## Crystals that contain silicon compared by band gaps

Using B3LYP in VASP 6.6.1, band gaps were calculated for 14 crystals that contain silicon, and the table gives the results. All structures come from an earlier relaxation with r2SCAN, a different method. Mean atomic masses are taken from the formula and are not results of the calculations.

\begin{tabular}{lrr}
\hline
crystal & mean atomic mass (u) & band gap (eV) \\
\hline
TiSiO4 (Cc) & 23.32 & 6.0 \\
Si2GeO6 (C2) & 24.98 & 7.1 \\
Si3GeC4 (P-43m) & 25.62 & 3.1 \\
SiGeO4 (Cc) & 27.45 & 6.9 \\
SiS2 (I-42d) & 30.74 & 4.7 \\
GeSiC2 (P-4m2) & 31.18 & 3.0 \\
SnSiO4 (Cc) & 35.13 & 5.1 \\
SnSiO4 (P2\_1) & 35.13 & 5.2 \\
HfTi2SiO8 (Pmmm) & 35.86 & 3.1 \\
Zn2SiGeP4 (Pc) & 44.42 & 2.4 \\
WSi2 (P6\_222) & 80.00 & 0.9 \\
Si2Sn3 (Cm) & 82.46 & 1.0 \\
SiTe2 (I-42d) & 94.43 & 2.2 \\
Cu2HgSiTe4 (I-42m) & 108.27 & 1.1 \\
\hline
\end{tabular}

As a rule, a higher mean atomic mass goes with a smaller band gap in this table. Against the trend, the band gap of SnSiO4 (P2_1) (5.2 eV) is larger than that of Si3GeC4 (3.1 eV), even though the mean atomic mass of SnSiO4 (P2_1) is higher, 35.13 u against 25.62 u.

Comparing SiTe2 with WSi2 gives a further exception: the mean atomic mass is higher for SiTe2 (94.43 u) than for WSi2 (80.00 u), but the band gap is larger for SiTe2 (2.2 eV) than for WSi2 (0.9 eV). Looking at the band gap alone, the range runs from 0.9 eV for WSi2 to 7.1 eV for Si2GeO6. A mean band gap of 5.6 eV belongs to the 6 crystals that contain oxygen. For the remaining crystals it is 2.3 eV.

Caution: some of these crystals exist only on paper, and calculations like these cannot tell whether all of them can be made.